# Calculated mean nearest-neighbour distance and elastic constant C12 of crystals with the cubic perovskite structure

These are calculated values, not measured ones: mean nearest-neighbour distance and elastic constant C12 for 10 crystals with the cubic perovskite structure, computed with PBE using Quantum ESPRESSO.

```
crystal,mean nearest-neighbour distance (Å),C12 (GPa)
KMgH3,2.174,19.20
RbCaF3,2.443,21.05
KMgF3,2.193,38.70
NaMnF3,2.270,39.15
SrPbO3,2.319,47.97
SrNbO3,2.200,87.45
SrMnO3,2.080,104.88
MgTiO3,2.074,106.88
SrMoO3,2.164,111.65
AlInO3,2.013,135.93
```

- There is a tendency for the elastic constant C12 to be lower where the mean nearest-neighbour distance is larger.
- SrPbO3 and KMgH3 go against this: the mean nearest-neighbour distance of SrPbO3 is larger (2.319 Å against 2.174 Å), yet its elastic constant C12 is higher (47.97 GPa against 19.20 GPa).
- Compare KMgH3 and SrMoO3: almost equal in mean nearest-neighbour distance (2.174 Å vs. 2.164 Å), yet the elastic constant C12 differs clearly (19.20 GPa vs. 111.65 GPa).
- Of all entries, RbCaF3 has the largest mean nearest-neighbour distance (2.443 Å), while the mean nearest-neighbour distance of AlInO3 is smallest (2.013 Å).